Calculations with SevenNet-l3i5 in SevenNet 0.13.0 were carried out for 20 crystals that contain sulfur, and the resulting volume per atom and density are collected in the table. No calculation is needed for the mean atomic mass, which is fixed by the formula of each crystal.

| crystal | structure | volume per atom (Å³) | density (g/cm³) | mean atomic mass (u) |
|---|---|---|---|---|
| MgS | P6_3mc | 23.14 | 2.02 | 28 |
| Li2SO4 | P2_1/c | 12.33 | 2.11 | 16 |
| CaLi2ZrS4 | Pc | 19.90 | 2.85 | 34 |
| MnCu2SiS4 | Pmn2_1 | 18.62 | 3.77 | 42 |
| K2Sn2CS | P3m1 | 25.71 | 3.87 | 60 |
| MgCdS2 | P4/mmm | 19.63 | 4.25 | 50 |
| GaInCu2S4 | I-4 | 20.37 | 4.48 | 55 |
| KBiS2 | R-3m | 27.89 | 4.65 | 78 |
| Ba2SO | Pnnm | 28.12 | 4.76 | 81 |
| Cd5PbSe3S3 | P3m1 | 29.61 | 5.15 | 92 |
| AlWSeS3 | Amm2 | 20.28 | 5.27 | 64 |
| Cd6Te4SeS | P3 | 33.50 | 5.35 | 108 |
| NiCuSe2S2 | P2/m | 17.48 | 5.45 | 57 |
| TaPb2SbS6 | C2/m | 25.03 | 6.03 | 91 |
| Hf2Si2SO7 | Cm | 12.60 | 6.12 | 46 |
| Cd6TeSe2S3 | P4/mmm | 23.32 | 6.27 | 88 |
| ZnPbS2 | R-3m | 21.40 | 6.53 | 84 |
| Pb5Se3S2 | C2/m | 28.87 | 7.69 | 134 |
| HgPbSeS | R3m | 25.65 | 8.40 | 130 |
| PtS | P4_2/mmc | 19.12 | 9.86 | 114 |

The highest density in the table is found for PtS (9.86 g/cm³), and the lowest density for MgS (2.02 g/cm³). A higher density mostly goes together with a higher mean atomic mass in this table. Exceptions exist, such as Hf2Si2SO7 compared with KBiS2. The density of Hf2Si2SO7 (6.12 g/cm³) is higher than that of KBiS2 (4.65 g/cm³), but its mean atomic mass (46 u) is lower than 78 u. Although the atoms of KBiS2 are heavier than those of Hf2Si2SO7, KBiS2 has the lower density. The reason is the volume per atom, which is 27.89 Å³ for KBiS2 and 12.60 Å³ for Hf2Si2SO7, and density is mean atomic mass divided by that volume. Similar density does not mean similar mean atomic mass here: Cd6Te4SeS and NiCuSe2S2 are at 5.35 g/cm³ and 5.45 g/cm³ in density, but at 108 u and 57 u in mean atomic mass. Calculations of this type do not establish that the crystals can be made, and a number of them exist only on paper.